### Films with (0001) faces and their calculated surface energy and mean nearest-neighbour distance

For 10 films with (0001) faces, the surface energy and mean nearest-neighbour distance were calculated with MACE-MPA-0, using MACE 0.3.16, and are collected in the table that follows.

| crystal | crystal structure | film | surface energy (J/m²) | mean nearest-neighbour distance (Å) |
|---|---|---|---|---|
| CdSnO3(0001) | R-3 | 20.0 Å | 0.626 | 2.111 |
| Co(0001) | hcp | 10.1 Å | 2.272 | 2.441 |
| Mn3Sn(0001) | P6_3/mmc | 8.5 Å | 1.222 | 2.623 |
| Ti3Al(0001) | P6_3/mmc | 4.6 Å | 1.752 | 2.721 |
| Li2AuP(0001) | P6_3/mmc | 7.7 Å | 0.431 | 2.542 |
| VSi2(0001) | P6_422 | 4.2 Å | 1.834 | 2.446 |
| MnFe2Ni9(0001) | P-3m1 | 18.2 Å | 2.522 | 2.486 |
| Rh(0001) | hcp | 4.3 Å | 1.805 | 2.693 |
| Gd(0001) | hcp | 5.8 Å | 0.810 | 3.471 |
| Ti2O3(0001) | R-3c | 7.0 Å | 1.181 | 1.918 |

The mean nearest-neighbour distance is largest for Gd(0001), which reaches 3.471 Å, and smallest for Ti2O3(0001), which has 1.918 Å. No consistent connection between the surface energy and the mean nearest-neighbour distance can be discerned in these data.